Mean nearest-neighbour distance, formation energy and density for a set of crystals that contain tungsten

For 18 crystals that contain tungsten, the mean nearest-neighbour distance, formation energy and density were calculated in VASP at the r2SCAN+D3(BJ) level and are listed below. The column for mean atomic mass follows from each formula and is not an output of the calculations.

| crystal | mean atomic mass (u) | mean nearest-neighbour distance (Å) | formation energy (eV/atom) | density (g/cm³) |
|---|---|---|---|---|
| W4Te5Se3 (Pm) | 134.19 | 2.652 | -0.2343 | 9.24 |
| WTeS (P-6m2) | 114.50 | 2.570 | -0.4451 | 8.90 |
| WAsBr (Pm) | 112.89 | 2.565 | -0.0253 | 8.84 |
| NbW3Se8 (Pmm2) | 106.35 | 2.537 | -0.6995 | 8.48 |
| W2Mo2TeSe7 (Pm) | 103.33 | 2.542 | -0.6139 | 8.11 |
| WMoSe4 (Pm) | 99.28 | 2.526 | -0.6834 | 8.03 |
| NbWSe4 (P-3m1) | 98.77 | 2.562 | -0.7831 | 7.71 |
| WMoP2I2 (Pmc2_1) | 99.26 | 2.523 | -0.0271 | 7.34 |
| NbWSe3S (P3m1) | 90.95 | 2.520 | -0.8670 | 7.33 |
| WMo3Se8 (Pm) | 91.95 | 2.536 | -0.6089 | 7.27 |
| TiWTe2S2 (P3m1) | 91.84 | 2.530 | -0.7590 | 6.88 |
| WSnSe2S2 (P3m1) | 87.44 | 2.559 | -0.3668 | 6.78 |
| VW3S8 (Pmm2) | 71.58 | 2.380 | -0.9977 | 6.72 |
| Nb2W2Se3S5 (Pm) | 79.23 | 2.463 | -0.9811 | 6.67 |
| WMo3Se4S4 (R3m) | 76.32 | 2.443 | -0.8723 | 6.65 |
| NbW2MoS8 (P3m1) | 67.75 | 2.419 | -1.0581 | 6.17 |
| WMo3Se2S6 (Pm) | 68.50 | 2.419 | -0.9553 | 6.13 |
| NbWS4 (P-6m2) | 67.50 | 2.436 | -1.1077 | 6.02 |

Where mean atomic mass is higher, mean nearest-neighbour distance is usually larger too. One exception: WMoSe4 has the higher mean atomic mass (99.28 u against 87.44 u for WSnSe2S2), yet its mean nearest-neighbour distance (2.526 Å) is smaller than that of WSnSe2S2 (2.559 Å).